Here we collect calculated minimum optical phonon frequency, Young's modulus and formation energy for 12 crystals of space group Cmcm. The calculations used PBEsol and were run in the unnamed plane-wave code.

```
crystal   min. optical phonon at Γ (cm⁻¹)  Young's modulus (GPa)  formation energy (eV/atom)
RbAg2I3                              18.9                     15                     -0.7928
KAg2I3                               21.1                     16                     -0.7693
SrCuSO                               50.4                     81                     -1.4024
CsY2CuS4                             52.3                     85                     -1.7168
ScZnAu                               64.0                    108                     -0.6422
ZrSn2                                72.8                    134                     -0.5035
Ti3Ru                               123.8                    160                     -0.3651
YMn2GeC                             124.0                    208                     -0.4763
CaRuO3                               90.4                    223                     -1.8924
TiV2C                               186.3                    314                     -0.4407
NbV2C                               176.5                    384                     -0.4185
TiNb2N3                             177.4                    479                     -1.4822
```

Crystals with a higher Young's modulus mostly have a higher minimum optical phonon frequency as well, though this is a tendency and not a strict rule. The trend does not hold for CaRuO3 and Ti3Ru. The Young's modulus is 223 GPa for CaRuO3 and 160 GPa for Ti3Ru, while the minimum optical phonon frequency is 90.4 cm⁻¹ and 123.8 cm⁻¹ respectively, so the minimum optical phonon frequency of CaRuO3 is lower. Of the crystals in the table, 3 contain titanium. Their mean Young's modulus is 318 GPa, while the others average 139 GPa. TiNb2N3 has the highest Young's modulus in the table (479 GPa), and RbAg2I3 the lowest (15 GPa). Calculations of this kind do not tell us whether all of these crystals can actually be made, and some of them exist only on paper.